Using the unnamed code with r2SCAN+D3(BJ), the volume per atom, Young's modulus and density were computed for 12 crystals of three elements. The table below summarises the results. No calculation was needed for the mean atomic mass, which was derived from the formula of each crystal.

| crystal | volume per atom (Å³) | Young's modulus (GPa) | density (g/cm³) | mean atomic mass (u) |
|---|---|---|---|---|
| HfPtS4 (C2/m) | 20.86 | 50 | 6.657 | 83.6 |
| Bi2Te2Se (Cm) | 33.47 | 39 | 7.464 | 150.4 |
| CdSnP2 (I-42d) | 25.13 | 82 | 4.841 | 73.3 |
| WMoSe4 (P-6m2) | 20.49 | 91 | 8.046 | 99.3 |
| TaMoS4 (P-6m2) | 18.67 | 87 | 6.004 | 67.5 |
| MoSiSn (P3_212) | 16.17 | 262 | 8.308 | 80.9 |
| BiTeS2 (C2) | 29.96 | 22 | 5.552 | 100.2 |
| Sn2Te3S (Fmm2) | 34.17 | 25 | 5.283 | 108.7 |
| Mo4TeS7 (P3m1) | 18.70 | 97 | 5.444 | 61.3 |
| SnTeS (P4_2mc) | 30.97 | 27 | 4.975 | 92.8 |
| PdTeSe (P3m1) | 21.86 | 55 | 7.924 | 104.3 |
| BiAsTe3 (C2/m) | 32.01 | 44 | 6.917 | 133.3 |

No crystal in the table exceeded MoSiSn in Young's modulus (262 GPa), and none fell below BiTeS2 (22 GPa). The table showed a tendency for the volume per atom to be smaller in crystals where the Young's modulus was higher. Compared with BiTeS2, Bi2Te2Se had a higher Young's modulus, 39 GPa against 22 GPa, and yet a larger volume per atom, 33.47 Å³ against 29.96 Å³, contrary to the tendency.